Crystals of space group P-3c1, formation energy and lattice parameter a

Table of formation energy and lattice parameter a, calculated with PBE+U in VASP, covering 8 crystals of space group P-3c1.

```json
[
  {"crystal": "ScMn3In2O9", "formation energy (eV/atom)": -2.303, "a (Å)": 5.99},
  {"crystal": "Ta2Mn2Cd2O9", "formation energy (eV/atom)": -2.486, "a (Å)": 5.53},
  {"crystal": "Ta2Mn2Co2O9", "formation energy (eV/atom)": -2.371, "a (Å)": 5.28},
  {"crystal": "Mg2Nb2V2O9", "formation energy (eV/atom)": -2.858, "a (Å)": 5.26},
  {"crystal": "V2Mn4O9", "formation energy (eV/atom)": -2.200, "a (Å)": 5.26},
  {"crystal": "Nb2Zn2Co2O9", "formation energy (eV/atom)": -2.223, "a (Å)": 5.25},
  {"crystal": "Nb2Co4O9", "formation energy (eV/atom)": -2.115, "a (Å)": 5.22},
  {"crystal": "MgCr2Si2O8", "formation energy (eV/atom)": -2.656, "a (Å)": 5.02}
]
```

Of all entries, Nb2Co4O9 shows the highest formation energy (−2.115 eV/atom) and Mg2Nb2V2O9 the lowest (−2.858 eV/atom). The formation energy does not follow the lattice parameter a in any obvious way across these crystals. For Ta2Mn2Co2O9 and Mg2Nb2V2O9 the lattice parameter a is almost equal (5.28 Å, 5.26 Å), while the formation energy is −2.371 eV/atom for the first and −2.858 eV/atom for the second. Mean formation energy: −2.236 eV/atom for the 3 crystals that contain cobalt, −2.501 eV/atom for the rest.